### Crystals of three elements, calculated Poisson's ratio, shear modulus, minimum optical phonon frequency and bulk modulus

The table lists the Poisson's ratio, shear modulus, minimum optical phonon frequency and bulk modulus of 6 crystals of three elements, calculated with PBEsol+U in VASP.

```
crystal  structure  Poisson's ratio  shear modulus (GPa)  min. optical phonon at Γ (cm⁻¹)  bulk modulus (GPa)
FeAsI       Pmn2_1             0.19                65.09                           113.07                84.7
CuAgSe        Cmcm             0.35                14.43                            17.27                43.5
Zn2TeSe       P3m1             0.30                25.69                            42.93                56.1
TiSiO4       I-4m2             0.31                91.51                           244.44               210.4
FePI        Pmn2_1             0.19                72.94                           118.02                94.2
FeSbI       Pmn2_1             0.19                55.74                           103.49                72.3
```

Arranged by shear modulus or by minimum optical phonon frequency, the crystals appear in one and the same order. TiSiO4 has the highest minimum optical phonon frequency in the table, 244.44 cm⁻¹. The lowest value, 17.27 cm⁻¹, belongs to CuAgSe. The series FePI 118.02 cm⁻¹, FeAsI 113.07 cm⁻¹, FeSbI 103.49 cm⁻¹ replaces one element by heavier members of its group, and the minimum optical phonon frequency drops at each step.